Elastic constant C13, elastic constant C11 and elastic constant C33 of crystals that contain boron

For 8 crystals that contain boron we calculated the elastic constant C13, elastic constant C11 and elastic constant C33 with PBEsol, using the unnamed plane-wave code, and the results are collected in the following table.

| crystal | structure | C13 (GPa) | C11 (GPa) | C33 (GPa) |
|---|---|---|---|---|
| Pb3BPO3 | P6_3/mmc | 29.5 | 137 | 44.1 |
| Li2InBS4 | I-4 | 45.6 | 76 | 69.0 |
| BaScBO3F2 | P-62c | 35.3 | 122 | 96.1 |
| B3Sb2As | P3m1 | 28.7 | 255 | 300.6 |
| ThRu3B2 | P6/mmm | 162.1 | 418 | 406.3 |
| YPt6B2 | P6/mmm | 113.8 | 312 | 432.1 |
| NbVBC | P3m1 | 190.7 | 440 | 473.3 |
| TaBO4 | I4_1/amd | 188.1 | 585 | 647.9 |

TaBO4 has the highest elastic constant C11 here, 585 GPa, while Li2InBS4 has the lowest elastic constant C11, 76 GPa. As a rule of thumb for this table, the elastic constant C33 is higher in crystals whose elastic constant C11 is higher. Not every pair fits. Pb3BPO3 has an elastic constant C11 of 137 GPa and Li2InBS4 one of 76 GPa, so the elastic constant C11 of Pb3BPO3 is higher, but the elastic constant C33 of Pb3BPO3 is lower: 44.1 GPa, compared with 69.0 GPa for Li2InBS4.